Here are the formation energy, lattice parameter a, maximum atomic spin moment and band gap I calculated for 9 crystals of space group R3, using r2SCAN+rVV10 as implemented in the unnamed plane-wave code.

```
crystal        formation energy (eV/atom)  a (Å)  max. spin moment of an atom (μB)  band gap (eV)
ScTi2BiO6                          -2.843  5.456                             0.667            0.0
ScRu2BiO6                          -1.698  5.453                             0.619            0.0
TiCoCl6                            -1.581  6.042                             2.584            1.2
Cr2SiGeS6                          -0.828  5.973                             2.798            1.3
Cr2SiGeTe6                         -0.312  6.841                             3.197            0.8
TiGaCl6                            -1.674  6.137                             0.789            0.5
LaScFeBiO6                         -2.692  5.669                             3.859            1.8
NiIClO8                            -0.248  4.927                             1.658            2.0
Cu4SiGeSn2O12                      -1.472  5.051                             0.729            0.0
```

The maximum atomic spin moment follows the band gap fairly well, in the sense that crystals whose band gap is larger mostly have a larger maximum atomic spin moment too. Not every pair fits, though. NiIClO8 has a band gap of 2.0 eV and Cr2SiGeTe6 one of 0.8 eV, so NiIClO8 is the one with the larger band gap, and still its maximum atomic spin moment of 1.658 μB is smaller than the 3.197 μB of Cr2SiGeTe6. LaScFeBiO6 comes out with the largest maximum atomic spin moment in the table (3.859 μB), and ScRu2BiO6 with the smallest maximum atomic spin moment (0.619 μB).